## Computed minimum direct gaps for a set of crystals that contain oxygen

Using GPAW 26.7.0 at the RPBE level, we calculated the minimum direct gaps of 13 crystals that contain oxygen. The results are tabulated below. Structural relaxation was carried out separately, using PBEsol, before the properties were calculated. The calculations do not produce the mean atomic mass, which is determined by the formula of each crystal.

| crystal | structure | minimum direct gap (eV) | mean atomic mass (u) |
|---|---|---|---|
| TiSnPb2O6 | Pmm2 | 2.25 | 67.7 |
| ZrHf3O8 | P-4m2 | 4.45 | 62.9 |
| Sr2HfSnO6 | P4/mmm | 3.23 | 56.8 |
| KLaSn2O6 | P4/mmm | 2.18 | 51.1 |
| SiGeSn4O8 | P3m1 | 1.41 | 50.3 |
| SnO2 | P4_2/nmc | 1.17 | 50.2 |
| CuRhO2 | R-3m | 1.08 | 49.6 |
| TaAlO4 | P-4m2 | 3.11 | 45.3 |
| MoSnO5 | Pm | 1.15 | 42.1 |
| Mg2HfTiO6 | R3 | 3.94 | 37.1 |
| SrZrAl2O6 | P4/mmm | 2.39 | 32.9 |
| SiGeN2O | Cm | 3.72 | 28.9 |
| Mg2TiSiO6 | R3 | 3.62 | 22.1 |

In terms of minimum direct gap, the extremes are ZrHf3O8 (4.45 eV) and CuRhO2 (1.08 eV). In this table, the minimum direct gap and the mean atomic mass show no clear relationship. The mean minimum direct gap is 3.87 eV among the 3 crystals that contain hafnium and 2.21 eV among the rest.